## Calculated shear modulus, Poisson's ratio and elastic constant C33 of crystals of three elements

Here I collect 15 crystals of three elements together with their shear modulus, Poisson's ratio and elastic constant C33. All values come from my own PET-OMat-S calculations in UPET.

| crystal | shear modulus (GPa) | Poisson's ratio | C33 (GPa) |
|---|---|---|---|
| NiPtIr2 (P3m1) | 91.55 | 0.3468 | 401 |
| Mn2Fe3Co (P3m1) | 116.40 | 0.2169 | 363 |
| Nb2AgRu3 (R-3m) | 78.11 | 0.3374 | 324 |
| PdRuSi2 (P4/mmm) | 39.21 | 0.4014 | 222 |
| PdPtSi (P-62m) | 52.11 | 0.3736 | 208 |
| GdHf2Ge2 (I4/mmm) | 35.40 | 0.3241 | 182 |
| AuPd2Sn (P4/mmm) | 29.44 | 0.3978 | 158 |
| ZrFe2Sn2 (I4/mmm) | 31.60 | 0.3640 | 142 |
| Ga4SbAs3 (P6_3mc) | 33.83 | 0.2298 | 118 |
| In4NiAg (P4/mmm) | 25.52 | 0.2924 | 74 |
| HgCdSe2 (R3m) | 14.45 | 0.3477 | 71 |
| Ge3SnTe4 (R-3m) | 26.57 | 0.2360 | 62 |
| Li2IBr (P4/mmm) | 13.96 | 0.2324 | 37 |
| TlBiTe2 (R-3m) | 13.77 | 0.2829 | 35 |
| HfPdTe4 (P-3m1) | 12.83 | 0.2675 | 20 |

Where the shear modulus is higher, the elastic constant C33 is mostly higher as well. I would point to Ga4SbAs3 and AuPd2Sn as a case that goes against this. Although Ga4SbAs3 has the higher shear modulus (33.83 GPa, compared with 29.44 GPa), its elastic constant C33 (118 GPa) is lower than that of AuPd2Sn (158 GPa). At one end of the range in shear modulus stands Mn2Fe3Co with 116.40 GPa, at the other HfPdTe4 with 12.83 GPa. The mean shear modulus is 17.72 GPa for the 3 crystals that contain tellurium and 46.80 GPa for all others.